## Calculated values of Fermi velocity and mean nearest-neighbour distance for crystals that contain tungsten

For 9 crystals that contain tungsten, the Fermi velocity and mean nearest-neighbour distance were calculated with PBEsol, using VASP, and are given in the following table.

| crystal | mean Fermi velocity (×10⁵ m/s) | mean nearest-neighbour distance (Å) |
|---|---|---|
| TiAlPtW (P4mm) | 3.49 | 2.676 |
| NiW (Pmma) | 3.92 | 2.586 |
| W2GeC (R-3m) | 4.25 | 2.271 |
| MnW (Cmmm) | 4.47 | 2.551 |
| W2SiGe (P-6m2) | 4.68 | 2.517 |
| NbV2W (Heusler) | 4.69 | 2.671 |
| RuW (R-3m) | 5.71 | 2.740 |
| WMo (R-3m) | 6.75 | 2.722 |
| NbWC2 (R-3m) | 7.08 | 2.187 |

With respect to the mean nearest-neighbour distance, the extremes are RuW at 2.740 Å and NbWC2 at 2.187 Å. The mean nearest-neighbour distance gives no reliable indication of the Fermi velocity in this set.